**Table: Debye temperature, shear modulus and density of crystals of space group Cm**

Here are Debye temperature, shear modulus and density for 13 crystals of space group Cm. None of these are measured. They were calculated with PBEsol in VASP. The mean atomic mass is not a calculated result. It follows from the formula.

| crystal | mean atomic mass (u) | elastic Debye temperature (K) | shear modulus (GPa) | density (g/cm³) |
|---|---|---|---|---|
| Al4PN3 | 22.62 | 725 | 77.0 | 2.980 |
| Al3SbAsP | 51.43 | 370 | 37.0 | 3.565 |
| Al4Sb2AsP | 57.17 | 340 | 33.9 | 3.766 |
| SiGe | 50.36 | 450 | 56.6 | 3.927 |
| Al2GaInSbAsP2 | 62.14 | 317 | 32.6 | 4.276 |
| AlGa2As3 | 65.20 | 346 | 41.9 | 4.755 |
| MgZn3Se4 | 67.04 | 256 | 22.9 | 4.767 |
| Al2GaSb2N | 63.54 | 322 | 35.9 | 5.031 |
| Cd2SeS | 83.96 | 195 | 15.8 | 5.265 |
| Cd4TeSeS2 | 90.04 | 185 | 15.1 | 5.373 |
| AlIn2BiAs2 | 102.57 | 218 | 23.8 | 5.855 |
| TaNbP4 | 66.29 | 532 | 114.8 | 7.061 |
| TaNbP2 | 83.95 | 481 | 118.0 | 8.992 |

- Crystals with a higher Debye temperature mostly have a higher shear modulus as well.
- Al4PN3 and TaNbP2 are one exception. The Debye temperature of Al4PN3 is higher (725 K against 481 K). But its shear modulus is lower (77.0 GPa against 118.0 GPa).
- TaNbP2 has the highest shear modulus, at 118.0 GPa. Cd4TeSeS2 has the lowest, at 15.1 GPa.